Debye temperature, bulk modulus, band gap and longitudinal speed of sound of crystals that contain sulfur

Each row gives the Debye temperature, bulk modulus, band gap and longitudinal speed of sound of one of 9 crystals that contain sulfur, as calculated with PBEsol in the unnamed plane-wave code.

```json
[
  {"crystal": "Ca5SeS4 (C2/m)", "elastic Debye temperature (K)": 429, "bulk modulus (GPa)": 59.40, "band gap (eV)": 2.0, "longitudinal speed of sound (km/s)": 6.2},
  {"crystal": "MgCdS2 (P-3m1)", "elastic Debye temperature (K)": 317, "bulk modulus (GPa)": 79.48, "band gap (eV)": 1.4, "longitudinal speed of sound (km/s)": 5.1},
  {"crystal": "Zn3CdSe2S2 (P3m1)", "elastic Debye temperature (K)": 271, "bulk modulus (GPa)": 66.36, "band gap (eV)": 1.2, "longitudinal speed of sound (km/s)": 4.5},
  {"crystal": "Mg2InCuS4 (I-42m)", "elastic Debye temperature (K)": 300, "bulk modulus (GPa)": 65.81, "band gap (eV)": 1.1, "longitudinal speed of sound (km/s)": 5.3},
  {"crystal": "BeHg2S3 (Imm2)", "elastic Debye temperature (K)": 234, "bulk modulus (GPa)": 69.17, "band gap (eV)": 0.5, "longitudinal speed of sound (km/s)": 3.9},
  {"crystal": "ZnCd3Te2S2 (Cmm2)", "elastic Debye temperature (K)": 198, "bulk modulus (GPa)": 52.23, "band gap (eV)": 0.5, "longitudinal speed of sound (km/s)": 3.7},
  {"crystal": "Cu3AsSeS3 (R3m)", "elastic Debye temperature (K)": 285, "bulk modulus (GPa)": 81.07, "band gap (eV)": 0.0, "longitudinal speed of sound (km/s)": 4.8},
  {"crystal": "Sc3Sb2S (P-3m1)", "elastic Debye temperature (K)": 351, "bulk modulus (GPa)": 81.17, "band gap (eV)": 0.0, "longitudinal speed of sound (km/s)": 5.2},
  {"crystal": "InCdSbS (R3m)", "elastic Debye temperature (K)": 199, "bulk modulus (GPa)": 47.27, "band gap (eV)": 0.0, "longitudinal speed of sound (km/s)": 3.7}
]
```

Debye temperature and longitudinal speed of sound tend to rise together in this table. An exception: MgCdS2, with Debye temperature 317 K, has a longitudinal speed of sound of 5.1 km/s, while Mg2InCuS4, with Debye temperature 300 K, has 5.3 km/s. So MgCdS2 has the higher Debye temperature, but its longitudinal speed of sound is lower.

For the 4 crystals that contain cadmium, the mean Debye temperature is 246 K, against 320 K for the others. Debye temperature ranges from 198 K for ZnCd3Te2S2 to 429 K for Ca5SeS4.